## Minimum direct gap, elastic constant C33 and density across crystals that contain indium

This table holds calculated values of the minimum direct gap, elastic constant C33 and density for 8 crystals that contain indium. The calculations were done in the unnamed plane-wave code at the r2SCAN+D3(BJ) level.

```
crystal      structure  minimum direct gap (eV)  C33 (GPa)  density (g/cm³)
LuInCu2O4        P-3m1                    1.385     342.88            7.158
ScInN2            R-3m                    3.111     385.76            6.572
YScInN3           P3m1                    2.393     364.78            6.325
InSbTeSe2          R3m                    0.580      37.75            6.218
YInO3              R32                    3.460     202.71            6.147
Al3Ga2InN6        P31m                    2.676     380.78            5.085
Al3Ga2InAs6       P31m                    1.347     157.75            4.654
Al3Ga2InP6        P31m                    2.132     185.35            3.441
```

The highest elastic constant C33 in the table belongs to ScInN2 (385.76 GPa). The lowest elastic constant C33 belongs to InSbTeSe2 (37.75 GPa). There is a general tendency for the elastic constant C33 to be higher in crystals whose minimum direct gap is larger.

Not every pair follows this. Although YInO3 has a larger minimum direct gap than YScInN3 (3.460 eV against 2.393 eV), its elastic constant C33 is lower (202.71 GPa against 364.78 GPa). The 3 crystals that contain nitrogen have a mean elastic constant C33 of 377.11 GPa, while the others have a mean of 185.29 GPa. Whether every one of these crystals can be made is not something these calculations can answer. Some exist only as calculated structures.